**Crystals of space group R3 that contain nitrogen: maximum zone-centre phonon frequency without LO shift and mean nearest-neighbour distance**

Calculated maximum zone-centre phonon frequency without LO shift and mean nearest-neighbour distance (method r2SCAN, code unnamed) are tabulated for 8 crystals of space group R3 that contain nitrogen.

\begin{tabular}{lrr}
\hline
crystal & max. phonon at Γ, no LO shift (cm⁻¹) & mean nearest-neighbour distance (Å) \\
\hline
SiBPN4 & 1391.5 & 1.494 \\
AlGa5N6 & 705.5 & 1.921 \\
ScGa5N6 & 693.5 & 1.957 \\
Ga5InN6 & 694.6 & 1.962 \\
Sc2AlN3 & 710.1 & 1.988 \\
Sc3GaIn2N6 & 625.8 & 2.047 \\
Y2Sc3GaN6 & 655.0 & 2.086 \\
TaWMoN3 & 557.6 & 2.188 \\
\hline
\end{tabular}

Where the mean nearest-neighbour distance is larger, the maximum zone-centre phonon frequency without LO shift is usually lower. The trend does not hold for Sc2AlN3 compared with ScGa5N6. With a mean nearest-neighbour distance of 1.988 Å against 1.957 Å, Sc2AlN3 still has the higher maximum zone-centre phonon frequency without LO shift, 710.1 cm⁻¹ against 693.5 cm⁻¹. TaWMoN3 has the largest mean nearest-neighbour distance in the table (2.188 Å), and SiBPN4 has the smallest mean nearest-neighbour distance (1.494 Å).

Calculations of this kind say nothing about synthesisability. Some of the crystals listed are known only on paper.